The following table lists 8 films with (110) faces together with their ionisation energy, band gap and electron affinity, values that were obtained from PBEsol+D3 calculations carried out in SIESTA. The crystal structures used in these calculations had previously been relaxed with PBEsol.

```
crystal	crystal structure	film	ionisation energy (eV)	band gap (eV)	electron affinity (eV)
Ga2BiSb(110)	–	9 Å, Bi at the surface	3.94	0.358	3.581
GaSb(110)	–	9 Å, Sb at the surface	4.44	0.582	3.855
Ga2SbAs(110)	–	9 Å, As at the surface	4.65	0.669	3.978
Ga2SbP(110)	–	9 Å, P at the surface	4.74	0.409	4.333
SiC(110)	zinc blende	7.7 Å, H-capped	5.14	1.944	3.191
NaLiAl2Se4(110)	C222_1	13.2 Å	5.30	2.472	2.827
GaN(110)	zinc blende	6.4 Å	5.77	1.714	4.052
InAgS2(110)	I-42d	6.2 Å	5.87	1.616	4.252
```

Within this set, NaLiAl2Se4(110) has the largest band gap, at 2.472 eV, whereas Ga2BiSb(110) has the smallest band gap, at 0.358 eV. On the whole, crystals with a larger band gap also tend to have a higher ionisation energy, although the tendency is not without exceptions. SiC(110) runs against this tendency: its band gap of 1.944 eV is larger than that of InAgS2(110) (1.616 eV), yet its ionisation energy, 5.14 eV, is lower than the 5.87 eV found for InAgS2(110). The mean band gap is 0.504 eV among the 4 crystals that contain antimony and 1.937 eV among those that do not.